The following values of the change in volume per atom and distance to the site's neighbours refer to 7 point defects in crystals that contain sodium and were obtained from PET-OMat-S+D3(BJ) calculations performed with UPET.

| crystal | crystal structure | defect | change in volume (%) | mean distance to neighbours (Å) |
|---|---|---|---|---|
| Na3AlP2 | Ibam | 25% Te | 9.7 | 2.823 |
| Na4AgCl5 | Immm | Se-doped, cell of 30 atoms | 1.2 | 2.809 |
| Na3VO4 | I-42m | Ti-doped, cell of 32 atoms | 0.9 | 1.829 |
| Na3AgO | Pm-3m | Cu-doped, cell of 35 atoms | -0.5 | 3.201 |
| Na14Mn2O9 | P-3 | P-doped, cell of 25 atoms | 6.8 | 2.715 |
| NaNO3 | R32 | Si-doped, cell of 45 atoms | 2.4 | 1.576 |
| NaLiNb2O6 | R3 | 16.7% F | 1.4 | 2.192 |

No consistent relation between the distance to the site's neighbours and the change in volume per atom can be seen in these data.